Below are the volume per atom and density of 12 crystals that contain indium. They were calculated, not measured. The method was PBE, and the program was VASP 6.6.1. The mean atomic mass was taken from the formula. The calculations do not affect it.

| crystal | structure | volume per atom (Å³) | density (g/cm³) | mean atomic mass (u) |
|---|---|---|---|---|
| Ga2InN3 | Cmc2_1 | 13.03 | 6.29 | 49.38 |
| Ga5InP6 | P-4m2 | 21.75 | 4.13 | 54.11 |
| In2O3 | R-3c | 13.27 | 6.95 | 55.53 |
| InH | zinc blende | 17.74 | 5.42 | 57.91 |
| InB2As3 | P-3m1 | 19.08 | 5.24 | 60.20 |
| In3GeO2 | P4/mmm | 29.47 | 4.22 | 74.85 |
| InSe3 | P4/mmm | 22.13 | 6.60 | 87.93 |
| ScIn3SbP | P4/mmm | 30.80 | 4.87 | 90.36 |
| In3Sb | Pmm2 | 27.98 | 6.92 | 116.55 |
| InTe2 | I4/mmm | 32.49 | 6.30 | 123.34 |
| CsIn | CsCl type | 49.31 | 4.17 | 123.86 |
| In4Bi3P | I-42m | 36.22 | 6.40 | 139.65 |

CsIn has the largest volume per atom of the table, 49.31 Å³. Ga2InN3 has the smallest, 13.03 Å³. The table shows a tendency. A larger volume per atom usually comes with a higher mean atomic mass. An exception appears with Ga5InP6 and InH. With 21.75 Å³, Ga5InP6 has the larger volume per atom, while InH has 17.74 Å³. The mean atomic mass of Ga5InP6, 54.11 u, is lower than the 57.91 u of InH.

The volumes here come from PBE. They are usually slightly larger than measured, so the densities are slightly too low.